How films with (010) faces differ in mean nearest-neighbour distance and minimum direct gap

None of the values below were measured. The mean nearest-neighbour distance and minimum direct gap of these 18 films with (010) faces were calculated with PBE in Quantum ESPRESSO 7.5.

| crystal | crystal structure | film | mean nearest-neighbour distance (Å) | minimum direct gap (eV) |
|---|---|---|---|---|
| Ba3Cd2As4(010) | C2/m | 4.7 Å | 2.801 | 0.37 |
| PbSO3(010) | P2_1/m | 5.4 Å | 1.721 | 3.37 |
| HfO2(010) | Pca2_1 | 5.0 Å | 1.998 | 3.63 |
| Cd5HgS6(010) | Cm | 18.9 Å | 2.540 | 1.04 |
| Al3As2P(010) | Imm2 | 6.0 Å | 2.416 | 0.55 |
| Zr2TiO6(010) | – | 8 Å, Ti at the surface | 1.958 | 2.31 |
| GaInAsP(010) | Pmc2_1 | 7.2 Å | 2.498 | 1.18 |
| HfGeO4(010) | Cmmm | 13.4 Å | 1.944 | 1.37 |
| Sc2TiSiO7(010) | Cm | 8.8 Å | 1.782 | 3.83 |
| MgV2O6(010) | C2/m | 3.5 Å | 1.732 | 2.48 |
| Cd4Te3Se(010) | Cm | 9.2 Å | 2.738 | 1.47 |
| ZnHg2Se2S(010) | Cm | 4.2 Å | 2.414 | 1.45 |
| ZrTiPb2O6(010) | Amm2 | 4.0 Å | 1.984 | 1.59 |
| Y2Cl3(010) | C2/m | 3.8 Å | 2.622 | 0.18 |
| ScAl3N4(010) | Cm | 4.8 Å | 1.863 | 1.97 |
| ZnHg2Te3(010) | Imm2 | 13.8 Å | 2.736 | 0.52 |
| GaAlN2(010) | Pmc2_1 | 5.5 Å | 1.849 | 2.39 |
| ZnCd2Se2S(010) | Cm | 6.3 Å | 2.442 | 1.65 |

Where the mean nearest-neighbour distance is larger, the minimum direct gap is mostly smaller. Not every pair fits. With a mean nearest-neighbour distance of 2.738 Å, Cd4Te3Se(010) is ahead of Al3As2P(010) at 2.416 Å, but its minimum direct gap of 1.47 eV is larger than the 0.55 eV of Al3As2P(010). Ba3Cd2As4(010) tops the list for mean nearest-neighbour distance with 2.801 Å, while PbSO3(010) comes last with 1.721 Å.